# Distance to the site's neighbours, gap between filled and empty levels and maximum atomic spin moment for nitrogen-doped crystals

The table below covers 12 nitrogen-doped crystals. For each one it gives the distance to the site's neighbours, gap between filled and empty levels and maximum atomic spin moment as I computed them with PBEsol in the unnamed plane-wave code.

\begin{tabular}{lrrrrr}
\hline
crystal & crystal structure & defect & mean distance to neighbours (Å) & gap between filled and empty levels (eV) & max. spin moment of an atom (μB) \\
\hline
TaSbO5 & Pm & N-doped, cell of 28 atoms & 2.0328 & 1.086 & 0.67 \\
Si2CO6 & C2 & N-doped, cell of 54 atoms & 1.5463 & 0.945 & 0.22 \\
ZrO2 & rutile & N-doped, cell of 24 atoms & 2.1500 & 0.564 & 0.59 \\
BaTi2PbO6 & I4mm & N-doped, cell of 40 atoms & 2.0074 & 0.323 & 0.51 \\
WS2 & – & N-doped, sheet, cell of 36 atoms & 2.0002 & 0.113 & 0.21 \\
CaV2O5 & Pmmn & N-doped, cell of 32 atoms & 1.6047 & 0.088 & 0.73 \\
Mg4ZnO5 & Immm & N-doped, cell of 50 atoms & 2.1121 & 0.058 & 0.38 \\
SrTiO3 & I4/mcm & N-doped, cell of 40 atoms & 1.9412 & 0.000 & 0.43 \\
ZnO & wurtzite & N-doped, cell of 36 atoms & 1.9254 & 0.000 & 0.25 \\
Mg3Zn2O5 & R-3m & N-doped, cell of 40 atoms & 2.1134 & 0.000 & 0.42 \\
PbO2 & Pbcn & N-doped, cell of 24 atoms & 2.2255 & 0.000 & 0.80 \\
SrRuTeO6 & P312 & N-doped, cell of 27 atoms & 1.9531 & 0.000 & 1.28 \\
\hline
\end{tabular}

The maximum atomic spin moment tells you little about the gap between filled and empty levels in this table. I don't see a consistent pattern.